## Young's modulus, elastic constant C44 and elastic constant C12 of crystals that contain lead

The table below lists the Young's modulus, elastic constant C44 and elastic constant C12 of 19 crystals that contain lead, all calculated with PET-OMAD-S in UPET.

| crystal | structure | Young's modulus (GPa) | C44 (GPa) | C12 (GPa) |
|---|---|---|---|---|
| Mo6SnPb | Pm-3 | 272 | 83.5 | 121.7 |
| Si6SnPb | R3m | 82 | 30.0 | 49.2 |
| MgPb3S4 | R-3m | 68 | 42.7 | 36.0 |
| LuPd2Pb | Heusler | 67 | 41.8 | 98.8 |
| Sn2Pb5Se2S5 | R3m | 64 | 44.9 | 29.1 |
| Pb3SeS2 | I4/mmm | 62 | 11.2 | 59.8 |
| Pb2TeS | R-3m | 60 | 43.3 | 26.0 |
| Pb2NCl | R-3m | 60 | 31.1 | 36.5 |
| CdPb3Se3S | R3m | 56 | 30.9 | 39.7 |
| AuRhPb4 | I422 | 53 | 14.8 | 61.3 |
| SnPb4Te5 | I4/mmm | 53 | 8.6 | 51.8 |
| Li4Ag2PbBi | R3m | 40 | 15.1 | 30.4 |
| GeSn2Pb | P3m1 | 38 | 11.0 | 31.0 |
| GeSnPb2 | P-4m2 | 38 | 18.8 | 22.4 |
| SrPb2 | CdI2 type | 32 | 21.1 | 31.4 |
| Ge4PbTe2Se3 | R3m | 32 | 9.1 | 22.4 |
| Cs2SnPbI6 | P4/m | 17 | 4.6 | 15.3 |
| HgPb2TeS2 | P3m1 | 16 | 11.3 | 48.9 |
| TlPbI3 | cubic perovskite | 14 | 0.3 | 4.5 |

The Young's modulus ranges from 14 GPa for TlPbI3 to 272 GPa for Mo6SnPb. Crystals with a higher elastic constant C44 tend to have a higher Young's modulus as well. Among the departures from this tendency is Pb2TeS. Its elastic constant C44 of 43.3 GPa exceeds the 30.0 GPa of Si6SnPb, whereas its Young's modulus (60 GPa) is lower than the 82 GPa found for Si6SnPb. It should be kept in mind that such calculations say nothing about whether every one of these crystals can be synthesised. Some are known only on paper.